Calculations with SevenNet-0+D3(BJ) in SevenNet provided the change in volume per atom, distance to the site's neighbours and substitution energy of the 6 point defects in crystals that contain copper listed here.

| crystal | crystal structure | defect | change in volume (%) | mean distance to neighbours (Å) | substitution energy (eV) |
|---|---|---|---|---|---|
| ScInCu2O4 | P-3m1 | Sn-doped, −1% biaxial strain in the (0001) plane, cell of 32 atoms | -0.1 | 2.09 | 0.1 |
| CuInS2 | I-42d | Bi-doped, cell of 32 atoms | 1.4 | 2.68 | 1.2 |
| Cu2ZnSnSe4 | I-42m | As-doped, cell of 40 atoms | 2.2 | 2.65 | 1.4 |
| Cu2GeO4 | I4_1/amd | S-doped, cell of 28 atoms | 3.8 | 2.17 | 1.9 |
| InCuO2 | R-3m | N-doped, cell of 28 atoms | -0.1 | 1.82 | 3.6 |
| Cu2PHO5 | Pnnm | N-doped, cell of 36 atoms | 0.4 | 1.63 | 3.7 |

Crystals with a higher substitution energy mostly have a smaller distance to the site's neighbours. As-doped Cu2ZnSnSe4 and Sn-doped ScInCu2O4 run against this tendency. The substitution energy is 1.4 eV for As-doped Cu2ZnSnSe4 and 0.1 eV for Sn-doped ScInCu2O4, but the distance to the site's neighbours of As-doped Cu2ZnSnSe4, 2.65 Å, is larger than that of Sn-doped ScInCu2O4, 2.09 Å. The highest substitution energy belongs to N-doped Cu2PHO5 (3.7 eV). The lowest belongs to Sn-doped ScInCu2O4 (0.1 eV).

All defects are treated as neutral. Their energies are given for atoms exchanged with the pure elements.